Calculations with PBE in CP2K were performed for 8 films that contain silicon, and the resulting ionisation energy, mean nearest-neighbour distance and surface energy are collected in the table below.

| crystal | crystal structure | film | ionisation energy (eV) | mean nearest-neighbour distance (Å) | surface energy (J/m²) |
|---|---|---|---|---|---|
| Y2Si2O7(110) | C2/m | 16.1 Å | 6.4 | 1.75 | 0.9 |
| TaSi2BiO8(100) | I-4m2 | 3.4 Å | 6.8 | 1.72 | 0.7 |
| ZrSiO4(100) | I-4m2 | 7.4 Å | 5.9 | 1.81 | 0.6 |
| SiGeO4(010) | Cmmm | 12.3 Å | 7.9 | 1.82 | 0.9 |
| PdIrSi2(100) | Pmn2_1 | 7.0 Å | 4.7 | 2.36 | 1.8 |
| Si4GeC(110) | P-1 | 13.8 Å | 4.8 | 2.02 | 1.9 |
| Si3Ge2C(11-20) | P3m1 | 3.6 Å | 4.7 | 2.09 | 0.5 |
| SiO2(0001) | P3_121 | 9.1 Å | 8.6 | 1.60 | 2.2 |

A similar mean nearest-neighbour distance does not imply a similar ionisation energy: ZrSiO4(100) and SiGeO4(010), at 1.81 Å and 1.82 Å, have an ionisation energy of 5.9 eV and 7.9 eV respectively. For most entries, a larger mean nearest-neighbour distance is accompanied by a lower ionisation energy. An exception is found in SiGeO4(010) and Y2Si2O7(110): SiGeO4(010) has the larger mean nearest-neighbour distance of the two (1.82 Å against 1.75 Å), yet its ionisation energy is higher than that of Y2Si2O7(110) (7.9 eV against 6.4 eV).